I calculated the density and volume per atom of 7 crystals of space group F-43m with PBE+SOC, running VASP 6.6.1, and set out the values in the table below. The mean atomic mass is derived from the formula of each crystal and not from the calculations.

```
crystal,density (g/cm³),volume per atom (Å³),mean atomic mass (u)
TaReW2,18.9,16.180,183.7
TaW2Mo,16.3,16.379,161.1
TaCuW2,16.2,15.722,153.0
TaNbW2,15.7,16.935,160.4
Na2CdPb,5.7,26.632,91.4
Na2CdGe,4.3,22.205,57.8
Na2CdSi,3.7,21.147,46.6
```

The volume per atom ranges from 15.722 Å³ for TaCuW2 to 26.632 Å³ for Na2CdPb. There is a tendency, though not a strict one, for the density to decrease as the volume per atom increases.

A counterexample: Na2CdPb (volume per atom 26.632 Å³, density 5.7 g/cm³) and Na2CdSi (volume per atom 21.147 Å³, density 3.7 g/cm³). The volume per atom of Na2CdPb is larger, yet its density is higher. Despite the larger volume per atom, Na2CdPb is denser than Na2CdSi. The reason is the mean atomic mass, 91.4 u for Na2CdPb and 46.6 u for Na2CdSi. Averaged over the 3 crystals that contain cadmium, the volume per atom is 23.328 Å³. For the remaining crystals the mean is 16.304 Å³.